Crystals with the zinc-blende structure: mean nearest-neighbour distance and maximum zone-centre phonon frequency without LO shift

Below are calculated values of the mean nearest-neighbour distance and maximum zone-centre phonon frequency without LO shift for 11 crystals with the zinc-blende structure. The method throughout was RPBE, run in GPAW 26.7.0.

```
crystal  mean nearest-neighbour distance (Å)  max. phonon at Γ, no LO shift (cm⁻¹)
GaSb                                    2.72                                 205.8
TaGe                                    2.56                                 227.6
TiGe                                    2.56                                 236.6
SiGe                                    2.45                                 395.0
InN                                     2.20                                 423.3
BeTe                                    2.48                                 444.5
BeSe                                    2.27                                 480.3
BeS                                     2.13                                 543.1
WC                                      2.04                                 584.4
BeO                                     1.68                                 679.4
SiC                                     1.91                                 766.5
```

- The mean nearest-neighbour distance is largest for GaSb (2.72 Å) and smallest for BeO (1.68 Å).
- There is a general tendency in the table for a larger mean nearest-neighbour distance to go with a lower maximum zone-centre phonon frequency without LO shift, although it does not hold for every pair.
- It does not hold for BeTe against SiGe: mean nearest-neighbour distance 2.48 Å against 2.45 Å, but maximum zone-centre phonon frequency without LO shift 444.5 cm⁻¹ against 395.0 cm⁻¹, so the maximum zone-centre phonon frequency without LO shift of BeTe is higher.